In this exercise we examine 8 crystals of three elements. The table reports their minimum direct gap and bulk modulus, each calculated with r2SCAN as implemented in GPAW 26.7.0.

```
crystal                minimum direct gap (eV)  bulk modulus (GPa)
LiAlGe (half-Heusler)                     1.87               61.74
NaBeAs (P6_3/mmc)                         1.97               48.30
RbLiS (P6_3/mmc)                          2.94               27.62
ZnCdTe2 (I-42d)                           1.45               45.14
NaSnP (P6_3mc)                            1.56               34.43
ScNiBi (half-Heusler)                     1.17               99.71
Si2GeSn (P-4m2)                           0.49               72.27
Rb2PtCl6 (Fm-3m)                          2.11               16.76
```

Among these crystals, RbLiS has the largest minimum direct gap and Si2GeSn the smallest. The minimum direct gap and the bulk modulus tend to move in opposite directions: where the minimum direct gap is larger, the bulk modulus is mostly lower. Consider, as a counterexample, LiAlGe and ZnCdTe2. The minimum direct gap is 1.87 eV for LiAlGe and 1.45 eV for ZnCdTe2, whereas the bulk modulus is 61.74 GPa and 45.14 GPa, so the bulk modulus of LiAlGe is higher despite its larger minimum direct gap.